The table lists the band gaps of 13 crystals of three elements, which we calculate with SCAN in VASP. We first relax all structures with PBEsol and then run the calculations on them. Unlike the other columns, the mean atomic mass results from the formula alone.

```
crystal            band gap (eV)  mean atomic mass (u)
Li8HfO6 (R-3)                6.0                 22.00
HfTi2O6 (C2)                 4.3                 41.14
HfGe3O8 (Pm)                 3.5                 43.70
GaInO3 (Cm)                  1.9                 46.51
LiTaO3 (R3c)                 4.2                 47.18
Cs2TiF6 (P-3m1)              5.5                 47.52
AlNiCu (I4mm)                0.0                 49.74
CsNaCl2 (Cmcm)               5.5                 56.70
MgGa6Co6 (P6/mmm)            0.0                 61.25
Lu3InN4 (P4/mmm)             0.9                 86.97
SrAu2As2 (P4/nmm)            0.0                126.28
ZnPbTe2 (R-3m)               0.0                131.94
PtMoTe4 (P-3m1)              0.0                133.57
```

Averaging over the 3 crystals that contain hafnium, we obtain a band gap of 4.6 eV. The remaining crystals average 1.8 eV. Crystals with a higher mean atomic mass mostly have a smaller band gap. A comparison of CsNaCl2 and GaInO3 runs against this tendency. CsNaCl2 has the higher mean atomic mass of the two (56.70 u against 46.51 u), while its band gap (5.5 eV) is larger than that of GaInO3 (1.9 eV).